### Calculated minimum direct gap and effective electron mass of crystals of three elements

For 11 crystals of three elements, minimum direct gap and effective electron mass were calculated with LDA using PySCF 2.15.1. The results are given below. Prior to these calculations, all structures had been relaxed with rev-vdW-DF2. Mean atomic masses are derived from the formulas, not from the calculations.

```
crystal	structure	minimum direct gap (eV)	mean atomic mass (u)	electron mass (mₑ)
B2PN	P-6m2	0.51	16.65	0.283
LiPO2	P4mm	1.50	17.48	0.563
CaSnCl4	P4/nmm	3.01	50.10	0.601
CdSnCl4	C2/m	3.04	62.15	0.614
BaSnCl4	R-3m	3.67	66.31	0.709
WMoS4	P-6m2	1.47	68.01	0.582
Ge4Se3S	Pmm2	0.61	69.94	0.237
Sn4SeS3	Pm	0.80	81.25	0.198
PtSn3Se8	C2/m	0.68	98.58	0.329
WMoSe4	P-6m2	1.26	99.28	0.523
PtBrCl	Cc	0.81	103.48	0.573
```

The largest effective electron mass in the table belongs to BaSnCl4 (0.709 mₑ), the smallest to Sn4SeS3 (0.198 mₑ). The data show a tendency for minimum direct gap to increase with effective electron mass: entries with a larger effective electron mass mostly have a larger minimum direct gap.

B2PN and Sn4SeS3 do not follow this tendency. B2PN has the larger effective electron mass (0.283 mₑ against 0.198 mₑ), but its minimum direct gap is smaller (0.51 eV against 0.80 eV). The 4 crystals that contain selenium have a mean effective electron mass of 0.322 mₑ. For the others the mean is 0.561 mₑ.